## Data brief on point defects in crystals that contain oxygen: gap between filled and empty levels and outward shift of the neighbours

The table lists 10 point defects in crystals that contain oxygen with their gap between filled and empty levels and outward shift of the neighbours. I calculated all values with PBE in VASP 6.6.1.

```
crystal        crystal structure                                             defect  gap between filled and empty levels (eV)  mean outward shift of neighbours (Å)
SnSiO4                   P-42_1m                       Si vacancy, cell of 23 atoms                                      0.00                                   0.1
AlGa2InO6                     R3         Ga vacancy (site 1 of 2), cell of 39 atoms                                      0.00                                   0.2
HfSiGe2Sn4O16               Fmmm         Sn vacancy (site 2 of 2), cell of 23 atoms                                      0.00                                   0.1
SrTiO3          cubic perovskite                Ti-on-Sr antisite, cell of 40 atoms                                      0.00                                   0.0
Li4CoCuO4                   P2/m                Co-on-Cu antisite, cell of 40 atoms                                      0.00                                  −0.1
MgCdSn2O6                     Cm          O vacancy (site 2 of 6), cell of 29 atoms                                      1.58                                  −0.2
ScAlIn2O6                     Cm  Al-on-In antisite (6-fold site), cell of 30 atoms                                      1.95                                  −0.1
Mg3ZnO4                    Pm-3m                Zn-on-Mg antisite, cell of 32 atoms                                      2.01                                   0.0
MgZnH4O4                       –   O vacancy (2-fold site), sheet, cell of 19 atoms                                      2.48                                  −1.0
Na2CO3                      C2/m          O vacancy (site 1 of 2), cell of 35 atoms                                      2.93                                  −0.2
```

For the 3 entries that contain magnesium, the mean gap between filled and empty levels comes to 2.02 eV. For the others it is 0.70 eV. I see a tendency for a larger gap between filled and empty levels to go with a smaller outward shift of the neighbours. It is not without exceptions. The Zn-on-Mg antisite in Mg3ZnO4 and the Co-on-Cu antisite in Li4CoCuO4 do not fit the tendency. With 2.01 eV against 0.00 eV, the Zn-on-Mg antisite in Mg3ZnO4 has the larger gap between filled and empty levels, while its outward shift of the neighbours of 0.0 Å is larger than the −0.1 Å of the Co-on-Cu antisite in Li4CoCuO4.